The table collects the calculated ionisation energy, surface energy and band gap of 15 films that contain oxygen, obtained with PBEsol as implemented in VASP 6.6.1.

| crystal | crystal structure | film | ionisation energy (eV) | surface energy (J/m²) | band gap (eV) |
|---|---|---|---|---|---|
| Au2O3(010) | Fdd2 | 12.8 Å | 6.5 | 1.30 | 0.2 |
| V2CuO6(100) | P-1 | 10.4 Å | 6.7 | 0.42 | 0.4 |
| NbCrO4(100) | I-4m2 | 3.9 Å | 5.1 | 0.68 | 0.5 |
| YCrO3(001) | Pnma | 5.2 Å | 4.0 | 1.60 | 0.5 |
| GeSnO4(001) | P2_1/c | 7.4 Å | 7.4 | 1.51 | 0.9 |
| MgZnCdO3(11-20) | P3m1 | 4.6 Å | 5.5 | 1.45 | 1.2 |
| SnO2(010) | Pbca | 9.7 Å | 8.2 | 1.39 | 1.7 |
| BaSnO2(010) | P2_1/c | 10.9 Å | 3.5 | 0.28 | 1.9 |
| LiGaO2(100) | Pna2_1 | 10.8 Å | 5.7 | 1.38 | 2.0 |
| ZrSO(001) | P2_13 | 8.5 Å | 4.9 | 1.50 | 2.0 |
| Mg2ZnO3(010) | Immm | 4.2 Å | 5.1 | 0.92 | 2.3 |
| Sr2HfTiO6(100) | I4/m | 8.4 Å | 6.1 | 1.22 | 3.0 |
| ZrTiO4(010) | P2/c | 15.4 Å | 7.9 | 0.70 | 3.1 |
| LaTaO4(001) | P2_1/c | 3.8 Å | 6.0 | 0.79 | 4.2 |
| BeO(10-10) | wurtzite | 11.7 Å | 7.1 | 1.53 | 5.8 |

The band gap is largest for BeO(10-10) (5.8 eV) and smallest for Au2O3(010) (0.2 eV). The ionisation energy and the band gap do not appear to be related in any systematic way here.